## Table of distance to the site's neighbours, substitution energy and change in volume per atom: arsenic-doped crystals

For 18 arsenic-doped crystals, the distance to the site's neighbours, substitution energy and change in volume per atom below were computed with PBEsol using VASP 6.6.1.

```
crystal,crystal structure,defect,mean distance to neighbours (Å),substitution energy (eV),change in volume (%)
Li2MgSi,P-43m,"As-doped, cell of 32 atoms",2.98,-0.79,0.587
CaPbS2,R-3m,"As-doped, cell of 28 atoms",2.91,2.51,0.386
Cd2SeS,R-3m,"As-doped, cell of 28 atoms",2.75,1.81,0.799
Ag2Se,P2_12_12_1,"As-doped, cell of 24 atoms",2.65,0.89,-0.670
Si3Sn,R3m,"As-doped, +3% biaxial strain in the (0001) plane, cell of 28 atoms",2.62,0.13,-0.270
Ta5Si3,I4/mcm,"As-doped, cell of 32 atoms",2.61,1.00,0.350
AlIn4P5,I-4,"As-doped, cell of 30 atoms",2.60,0.08,0.680
MgTe,Imm2,"As-doped, +0.5% biaxial strain in the (110) plane, cell of 32 atoms",2.59,2.07,-1.295
Ta2O5,Pbam,"As-doped, cell of 28 atoms",2.58,5.55,3.674
HgCdTe2,P-4m2,"As-doped, cell of 32 atoms",2.57,1.03,-1.831
HgS,P6_3mc,"As-doped, +0.75% biaxial strain in the (0001) plane, cell of 32 atoms",2.55,1.24,0.606
SiSn,P3m1,"As-doped, cell of 24 atoms",2.55,0.48,-1.547
ZnSnP2,I-42d,"As-doped, cell of 32 atoms",2.52,2.71,2.092
LaIrP,I4_1md,"As-doped, cell of 30 atoms",2.51,0.49,0.758
AlGa3Sb4,Amm2,"As-doped, cell of 32 atoms",2.51,-0.20,-1.235
MgZnTe2,P-4m2,"As-doped, cell of 32 atoms",2.48,1.59,-1.500
ZrCuSi2,P4/nmm,"As-doped, cell of 32 atoms",2.46,-0.45,0.359
Al2Se3,Cc,"As-doped, cell of 30 atoms",2.40,1.93,-0.203
```

Sorting by substitution energy gives no clear order in change in volume per atom. Of all entries, As-doped Ta2O5 has the highest substitution energy, at 5.55 eV, while As-doped Li2MgSi has the lowest, at -0.79 eV. Mean substitution energy: 0.07 eV for the 5 crystals that contain silicon, 1.67 eV for the rest.

Defects are neutral, and the pure elements serve as the source and sink of atoms.